### Crystals of space group C2/m compared by mean nearest-neighbour distance and density

Calculations with SevenNet-0+D3(BJ) in SevenNet 0.13.0 give the mean nearest-neighbour distance and density of 15 crystals of space group C2/m, collected in the table below. The mean atomic mass is not a result of the calculations. It follows directly from the chemical formula.

```
crystal	mean atomic mass (u)	mean nearest-neighbour distance (Å)	density (g/cm³)
H4C9N2O	9.76	1.208	1.72
Y2Si2O7	31.45	1.751	3.95
NbGaO4	37.77	1.903	4.90
YIn2Cu3O6	50.43	1.932	5.82
NaFeO2	27.71	2.142	4.29
Sc5AlN6	27.98	2.173	4.35
Sc5GaN6	31.55	2.190	4.81
Sc5InN6	35.30	2.226	5.17
YIn3N4	61.17	2.317	7.75
Mo2Se3S	76.81	2.470	6.54
Mg2ZnCl6	36.30	2.474	2.73
GaTe	98.66	2.548	5.52
Sc2S3	37.22	2.550	3.03
ZrSn2S6	57.89	2.573	4.34
BiSe2	122.31	2.663	7.67
```

- As a rule, mean nearest-neighbour distance and mean atomic mass rise together in this table.
- Sc5GaN6 and NbGaO4 go against this tendency. Sc5GaN6 has the larger mean nearest-neighbour distance (2.190 Å against 1.903 Å), yet its mean atomic mass is lower than that of NbGaO4: 31.55 u compared with 37.77 u.
- The mean nearest-neighbour distance climbs steadily along Sc5AlN6 2.173 Å, Sc5GaN6 2.190 Å, Sc5InN6 2.226 Å, where one element is swapped for the next one down its group.